### Maximum atomic spin moment and formation energy of crystals of space group Cmc2_1

For 14 crystals of space group Cmc2_1 I calculated the maximum atomic spin moment and formation energy with PBE+U in VASP. The results are in the table that follows.

| crystal | max. spin moment of an atom (μB) | formation energy (eV/atom) |
|---|---|---|
| Gd3FeO6 | 6.8 | -3.33 |
| Eu2Rh3Sn5 | 6.7 | -0.58 |
| SrMn4CrO7 | 4.5 | -2.12 |
| Mn2BiSb2O7 | 4.4 | -1.70 |
| SrFeCo4O7 | 4.3 | -1.64 |
| MnIn2O5 | 3.2 | -1.84 |
| SrInCo4O7 | 3.0 | -1.70 |
| Li2Cr3WO8 | 2.9 | -2.35 |
| SrCrCo4O7 | 2.9 | -1.76 |
| CoNi2OF4 | 2.8 | -1.99 |
| KCo4SbO7 | 2.6 | -1.59 |
| Co2Bi3O7 | 2.5 | -1.43 |
| Sr2LaNiO5 | 2.1 | -2.70 |
| V2SnO5 | 1.9 | -2.24 |

I find the largest maximum atomic spin moment for Gd3FeO6, 6.8 μB, and the smallest maximum atomic spin moment for V2SnO5, 1.9 μB. Within this table, the formation energy does not follow the maximum atomic spin moment in either direction. A close match in maximum atomic spin moment does not mean a close match in formation energy. Gd3FeO6 (6.8 μB) and Eu2Rh3Sn5 (6.7 μB) show this, with formation energies of -3.33 eV/atom and -0.58 eV/atom.